### Computed effective hole mass, formation energy and band gap for a set of crystals of three elements

Listed below are 13 crystals of three elements with their effective hole mass, formation energy and band gap. All values were computed with PBE+D3(BJ) using GPAW 26.7.0.

| crystal | structure | hole mass (mₑ) | formation energy (eV/atom) | band gap (eV) |
|---|---|---|---|---|
| NaLi2F3 | Immm | 2.3 | −2.89 | 7.60 |
| CdHgI4 | P-4m2 | 0.6 | −0.73 | 1.51 |
| Be2AsI | P3m1 | 0.4 | −0.16 | 1.25 |
| Ir2Br5Cl | Amm2 | 2.8 | −0.43 | 1.16 |
| Sn3SeS5 | R3 | 0.7 | −0.52 | 1.05 |
| SbAsS3 | Pmn2_1 | 1.0 | −0.29 | 1.01 |
| HfSnS4 | P-3m1 | 0.7 | −1.13 | 0.90 |
| WMo3S8 | P6_3/mmc | 0.7 | −1.01 | 0.76 |
| ZnSn2O3 | P2_1/m | 0.8 | −1.22 | 0.73 |
| As4P3Cl3 | Pc | 1.6 | −0.11 | 0.72 |
| Sn3Se4S2 | P-1 | 0.6 | −0.43 | 0.58 |
| AlCuI4 | C2/m | 1.0 | −0.68 | 0.43 |
| ScCuBr4 | C2/m | 1.4 | −1.38 | 0.33 |

No clear relation between effective hole mass and formation energy appears in this table.